## Crystals of two elements: density of states near the Fermi level and Fermi velocity

For 7 crystals of two elements, the table gives the density of states near the Fermi level and Fermi velocity calculated with r2SCAN+rVV10 in VASP. Relaxation of the structures had been done with rev-vdW-DF2 in advance. No calculation is involved in the mean atomic mass, which is taken from the formula.

```
crystal	mean atomic mass (u)	DOS within 0.2 eV of the Fermi level (states/eV per atom)	mean Fermi velocity (×10⁵ m/s)
BN (WC type)	12.4	0.207	9.10
HgS (Cmcm)	116.3	0.311	6.77
NiTe2 (CdI2 type)	104.6	0.515	6.04
WSe3 (ReO3 type)	105.2	0.666	5.88
FeSe (NiAs type)	67.4	0.898	3.07
CuBr2 (CdI2 type)	74.5	0.996	1.78
FeSe (rock salt)	67.4	1.488	2.43
```

The highest density of states near the Fermi level in the table belongs to FeSe (rock salt) (1.488 states/eV per atom), the lowest to BN (0.207 states/eV per atom). Fermi velocity and density of states near the Fermi level tend to move in opposite directions here: a higher density of states near the Fermi level mostly comes with a lower Fermi velocity. Not every pair follows this. For FeSe (rock salt), the density of states near the Fermi level is higher than for CuBr2 (1.488 states/eV per atom against 0.996 states/eV per atom), but the Fermi velocity is higher (2.43 ×10⁵ m/s against 1.78 ×10⁵ m/s). Averaged over the 3 crystals that contain selenium, the density of states near the Fermi level is 1.017 states/eV per atom. For the rest it is 0.507 states/eV per atom.